Calculated density of states near the Fermi level, change in volume per atom and substitution energy for point defects in crystals that contain niobium

The table below lists density of states near the Fermi level, change in volume per atom and substitution energy for 17 point defects in crystals that contain niobium, all calculated with PBEsol in VASP 6.6.1.

```
crystal    crystal structure                                                              defect  DOS within 0.4 eV of the Fermi level (states/eV per atom)  change in volume (%)  substitution energy (eV)
Ba2TiNbO6             P4/mmm                                          Sb-doped, cell of 40 atoms                                                      0.165                 3.796                     6.360
TaNbN                   P3m1                                          Se-doped, cell of 27 atoms                                                      0.478                 3.929                     4.898
NbO                    Pm-3m                                          Bi-doped, cell of 24 atoms                                                      0.393                 3.777                     4.530
NbN                  WC type                                          Cl-doped, cell of 36 atoms                                                      0.140                 2.345                     4.482
Hf2NbCN2                P3m1                                          Mo-doped, cell of 24 atoms                                                      0.303                −0.889                     3.132
Sr2TiNbO6               I4/m                                           K-doped, cell of 30 atoms                                                      0.181                −0.218                     1.614
TaNbCr4                F-43m                                          Mn-doped, cell of 24 atoms                                                      0.990                −1.409                     1.029
TaNbCo6                Fm-3m                                          Mo-doped, cell of 32 atoms                                                      1.035                −0.539                     0.749
NbSi2                 P6_422                                          Mo-doped, cell of 27 atoms                                                      0.327                −0.889                     0.337
Nb2PC               P6_3/mmc                                          Ta-doped, cell of 32 atoms                                                      0.336                −0.017                     0.096
Nb2MoN3                P-6m2                                          Ta-doped, cell of 24 atoms                                                      0.313                 0.040                     0.081
Nb2CN                  P-3m1  Ta-doped, +2% biaxial strain in the (0001) plane, cell of 36 atoms                                                      0.425                 0.021                     0.055
HfTa2NbN4              P-6m2                                          Ti-doped, cell of 32 atoms                                                      0.255                −1.010                    −0.087
Nb2Cr2CN                P4mm                                          Ta-doped, cell of 24 atoms                                                      0.447                −0.016                    −0.096
NbWSi3C5                P3m1                                           V-doped, cell of 40 atoms                                                      0.318                −1.083                    −0.158
Nb2CS               P6_3/mmc                                           B-doped, cell of 32 atoms                                                      0.421                 0.435                    −0.263
NbZn3             Cu3Au type                                          Al-doped, cell of 32 atoms                                                      0.329                 0.192                    −0.681
```

The density of states near the Fermi level of Mo-doped TaNbCo6 is highest in the table at 1.035 states/eV per atom, while that of Cl-doped NbN is lowest at 0.140 states/eV per atom. Knowing the substitution energy here doesn't tell you much about the density of states near the Fermi level. The 4 crystals that contain tantalum have a mean density of states near the Fermi level of 0.690 states/eV per atom. For the others the mean is 0.315 states/eV per atom.